# Bulk modulus, mean nearest-neighbour distance, transverse speed of sound and elastic constant C11 computed for crystals of four elements

Below are bulk modulus, mean nearest-neighbour distance, transverse speed of sound and elastic constant C11 of 12 crystals of four elements. All values were calculated with Stillinger-Weber using LAMMPS.

| crystal | bulk modulus (GPa) | mean nearest-neighbour distance (Å) | transverse speed of sound (km/s) | C11 (GPa) |
|---|---|---|---|---|
| ZnCd2HgS4 (P-4m2) | 69 | 2.46 | 2.42 | 123.14 |
| ZnCd3SeS3 (P3m1) | 65 | 2.47 | 2.84 | 120.31 |
| Zn5HgSe3S3 (P3m1) | 76 | 2.41 | 2.40 | 114.43 |
| Zn2Cd4Se5S (P3m1) | 59 | 2.51 | 2.41 | 110.84 |
| ZnCd5Se4S2 (R3) | 58 | 2.50 | 2.51 | 103.05 |
| Cd6TeSe3S2 (P3m1) | 53 | 2.59 | 2.35 | 94.13 |
| Zn4Hg2Te3Se3 (P3m1) | 59 | 2.54 | 1.84 | 90.61 |
| Cd6Te3Se2S (P3m1) | 48 | 2.65 | 2.09 | 82.28 |
| Cd8Te4Se3S (P3m1) | 48 | 2.64 | 2.08 | 81.13 |
| Cd3Hg2Te3Se2 (R3m) | 46 | 2.70 | 1.72 | 75.24 |
| Hg5Te2Se2S (R3m) | 49 | 2.65 | 1.42 | 70.90 |
| Hg4Te2SeS (P-42m) | 49 | 2.63 | 1.43 | 65.02 |

The mean nearest-neighbour distance is largest for Cd3Hg2Te3Se2 at 2.70 Å and smallest for Zn5HgSe3S3 at 2.41 Å. As a rule, the entries with higher bulk moduli show smaller mean nearest-neighbour distances. Zn4Hg2Te3Se3 and ZnCd5Se4S2 go against this: Zn4Hg2Te3Se3 has the higher bulk modulus (59 GPa against 58 GPa), yet its mean nearest-neighbour distance is larger, 2.54 Å against 2.50 Å.